For 11 crystals that contain cadmium we calculated the transverse speed of sound and volume per atom with PET-MAD-S 1.6, using UPET, and the results are collected in the following table.

| crystal | transverse speed of sound (km/s) | volume per atom (Å³) |
|---|---|---|
| CdHg4Te4S (Cm) | 1.32 | 33.37 |
| HgCdSe2 (R3m) | 1.44 | 29.32 |
| Cd2HgSeS2 (I-4m2) | 1.53 | 26.77 |
| Cd3Pd (Cu3Au type) | 1.55 | 18.64 |
| Zn3Cd5Te8 (Cm) | 1.69 | 32.53 |
| ZnCdTe2 (P-4m2) | 1.81 | 31.71 |
| Cd2BiAsS6 (P-31c) | 1.86 | 25.16 |
| Cd2SnF6 (Cmcm) | 2.13 | 14.01 |
| Zn3CdTeSe2S (Pmm2) | 2.18 | 24.72 |
| Mg3Zn6Cd3Se8S4 (Cm) | 2.19 | 23.95 |
| K3Mg2CdF9 (P-3m1) | 3.24 | 13.82 |

The highest transverse speed of sound belongs to K3Mg2CdF9 (3.24 km/s). The lowest transverse speed of sound belongs to CdHg4Te4S (1.32 km/s). On the whole, the volume per atom goes down as the transverse speed of sound goes up: where the transverse speed of sound is higher, the volume per atom tends to be smaller. Not every pair fits. Cd2BiAsS6 has a transverse speed of sound of 1.86 km/s and Cd3Pd one of 1.55 km/s, so the transverse speed of sound of Cd2BiAsS6 is higher, but the volume per atom of Cd2BiAsS6 is larger: 25.16 Å³, compared with 18.64 Å³ for Cd3Pd. With transverse speeds of sound of 1.53 km/s and 1.55 km/s, Cd2HgSeS2 and Cd3Pd are nearly alike in this respect, yet the volume per atom of Cd2HgSeS2 is 26.77 Å³ and that of Cd3Pd is 18.64 Å³. If we split the table, the 3 crystals that contain mercury come to a mean transverse speed of sound of 1.43 km/s, compared with 2.08 km/s for the others.